## Calculated electron affinity and band gap for films with (110) faces

The table below lists the electron affinity and band gap of 7 films with (110) faces, calculated with PBEsol in Quantum ESPRESSO. All calculations start from structures that had already been relaxed with PBE.

| crystal | crystal structure | film | electron affinity (eV) | band gap (eV) |
|---|---|---|---|---|
| C(110) | diamond | 3.8 Å, H-capped | 1.1 | 2.8 |
| CsI(110) | CsCl type | 16.5 Å | 1.7 | 3.3 |
| MgO(110) | zinc blende | 8.2 Å | 2.7 | 2.7 |
| InP(110) | zinc blende | 4.2 Å | 3.6 | 1.8 |
| InCuSe2(110) | I-42d | 4.2 Å | 4.1 | 1.2 |
| BN(110) | zinc blende | 7.7 Å | 4.3 | 2.4 |
| AlP(110) | zinc blende | 13.6 Å | 4.7 | 1.0 |

- As a rule, the band gap goes down as the electron affinity goes up, though not in every case.
- CsI(110) and C(110) go against this: CsI(110) has an electron affinity of 1.7 eV and C(110) one of 1.1 eV, but the band gap is 3.3 eV for CsI(110) and 2.8 eV for C(110), so that of CsI(110) is larger.
- AlP(110) has the largest electron affinity in the table, at 4.7 eV, and C(110) the smallest, at 1.1 eV.